The table lists the net spin moment per atom and density of 11 crystals that contain ruthenium, which we calculate with PBEsol in VASP 6.6.1.

| crystal | net moment per atom (μB) | density (g/cm³) |
|---|---|---|
| MnNi5PtRu (Immm) | 0.957 | 11.386 |
| VIr2RuO8 (Cmm2) | 0.046 | 8.911 |
| FeRuSiP (Pm) | 0.101 | 7.366 |
| Ba3Ru2SnO9 (P-3m1) | 0.257 | 7.354 |
| Ba3ZrRu2O9 (P4/mmm) | 0.251 | 7.066 |
| FeCo6RuSi8 (R3) | 0.102 | 6.982 |
| Ba3SrRu2O9 (P-3m1) | 0.049 | 6.611 |
| Sr2NbRuO6 (P4/mbm) | 0.114 | 6.226 |
| Sr2RuS2O2 (I4/mmm) | 0.251 | 5.195 |
| Sc2AlRuO6 (R-3) | 0.100 | 4.978 |
| Ca2ZrRuO6 (P4/mmm) | 0.180 | 4.819 |

The table places MnNi5PtRu at the top in net spin moment per atom, with 0.957 μB, and VIr2RuO8 at the bottom, with 0.046 μB. We find no clear link between the density and the net spin moment per atom in this set. The mean net spin moment per atom reaches 0.156 μB among the 8 crystals that contain oxygen and 0.387 μB among the rest.